# The Poisson's ratio and formation energy of crystals that contain tin

The 10 crystals that contain tin in the table below are compared by their Poisson's ratio and formation energy, which were computed with UPET 0.3.1 at the PET-MAD-S 1.6 level.

```
crystal,Poisson's ratio,formation energy (eV/atom)
CuAgHgSnSe4 (I-4),0.3594,-0.3131
CaZnSnSe4 (Aem2),0.2636,-0.9941
ZrTiSn2 (Pmn2_1),0.2848,-0.3538
Si7Ge3Sn2 (Cm),0.2489,0.1094
Sn2SeS3 (R-3m),0.2530,-0.4915
TiSn3S8 (R-3m),0.2504,-0.7525
CdHg2SnTe4 (Pmmm),0.3228,-0.2098
AgAuSn2 (P-3m1),0.3505,-0.0379
Sc2AgSnN4 (P-6m2),0.3661,-0.6989
PtSnS4 (Imma),0.2431,-0.5088
```

Knowing the formation energy of a crystal in this table does not give a clear indication of its Poisson's ratio. The two ends of the range of formation energy are Si7Ge3Sn2, with the highest formation energy of 0.1094 eV/atom, and CaZnSnSe4, with the lowest formation energy of −0.9941 eV/atom.